## Band gap, density and volume per atom for a set of crystals of space group I-42d

We consider here 7 crystals of space group I-42d, whose band gap, density and volume per atom were computed with rev-vdW-DF2 in VASP and are listed in the table that follows. Unlike the other columns, the mean atomic mass is fixed by the formula alone and was not calculated.

```
crystal  band gap (eV)  mean atomic mass (u)  density (g/cm³)  volume per atom (Å³)
SiO2             5.740                  20.0              2.3                 14.64
CrS2             0.000                  38.7              3.0                 21.26
SiSe2            2.174                  62.0              4.0                 25.62
GeSe2            1.170                  76.9              4.7                 27.01
CdGeAs2          0.000                  83.7              5.4                 25.86
InCuSe2          0.000                  84.1              5.6                 24.96
InAgSe2          0.000                  95.2              5.6                 28.25
```

At 28.25 Å³, the volume per atom of InAgSe2 is the largest in the table, whereas that of SiO2, at 14.64 Å³, is the smallest. In most cases, the crystal with the larger volume per atom of a given pair is also the one with the higher mean atomic mass.

Compare GeSe2 with InCuSe2: the volume per atom is larger for GeSe2 (27.01 Å³, against 24.96 Å³), whereas the mean atomic mass is lower (76.9 u, against 84.1 u). If one separates the 4 crystals that contain selenium from the others, the mean volume per atom is 26.46 Å³ in the first group and 20.59 Å³ in the second.